## Calculated band gaps for crystals that contain zirconium

Below are band gaps of 10 crystals that contain zirconium. None of the values is measured. They were computed in the unnamed code with r2SCAN. These calculations start from structures relaxed with LDA. The formula determines the mean atomic mass. No calculation was involved.

\begin{tabular}{lrrr}
\hline
crystal & structure & mean atomic mass (u) & band gap (eV) \\
\hline
ZrHfAs3Se & P4mm & 95.58 & 0.000 \\
SrCaZrTiO6 & I-4 & 36.28 & 3.430 \\
Zr3CN & R3m & 59.94 & 0.000 \\
Zr3HfS8 & P-4m2 & 59.05 & 1.082 \\
Zr2SN2 & P6\_3/mmc & 48.50 & 0.899 \\
SrCaZr4Sn2O12 & I4/mmm & 46.10 & 3.207 \\
ZrSiGe2Te8 & C2/m & 107.11 & 0.000 \\
ZrSiGe2O8 & C2/m & 32.71 & 3.183 \\
Zr3Hf3C2N2 & Pm & 86.12 & 0.000 \\
ZrSiGe2S8 & C2/m & 43.42 & 0.000 \\
\hline
\end{tabular}

- The 3 crystals that contain oxygen have a mean band gap of 3.273 eV. The others average 0.283 eV.
- Sorting by mean atomic mass roughly reverses the order by band gap. The crystals with a higher mean atomic mass mostly show a smaller band gap.
- Zr3HfS8 and ZrSiGe2S8 form an exception. Zr3HfS8 has a higher mean atomic mass (59.05 u against 43.42 u). Its band gap is larger all the same (1.082 eV against 0.000 eV).